The table below lists the density and volume per atom of 16 crystals with the cubic Laves structure, which I calculated with LDA in VASP 6.6.1. Unlike the other columns, the mean atomic mass follows directly from the formula.

```
crystal  mean atomic mass (u)  density (g/cm³)  volume per atom (Å³)
HfMo2                   123.5             11.9                 17.21
Ti2Co                    51.6              6.3                 13.49
YPt2                    159.7             14.8                 17.91
YZn2                     73.2              6.9                 17.59
MgCu2                    50.5              6.3                 13.29
HfV2                     93.5             10.3                 15.13
ScB2                     22.2              4.0                  9.11
SrIr2                   157.4             14.4                 18.20
ZrMo2                    94.4              8.9                 17.52
ScAl2                    33.0              3.2                 17.26
LaRu2                   113.7             10.5                 17.92
CaNi2                    52.5              6.2                 14.10
Au2Bi                   201.0             16.3                 20.44
SrPd2                   100.2              8.8                 18.98
YRh2                     98.2              9.7                 16.80
YbRh2                   126.3             12.7                 16.51
```

On the whole, the mean atomic mass is higher where the volume per atom is larger. One pair that does not fit is YZn2 (volume per atom 17.59 Å³, mean atomic mass 73.2 u) and YbRh2 (volume per atom 16.51 Å³, mean atomic mass 126.3 u). The volume per atom of YZn2 is larger, and still its mean atomic mass is lower. Likewise, ScAl2 does not follow the trend when set against HfV2: with 17.26 Å³ its volume per atom is larger than the 15.13 Å³ of HfV2, and still its mean atomic mass is lower (33.0 u vs. 93.5 u). The volume per atom ranges from 9.11 Å³ for ScB2 to 20.44 Å³ for Au2Bi.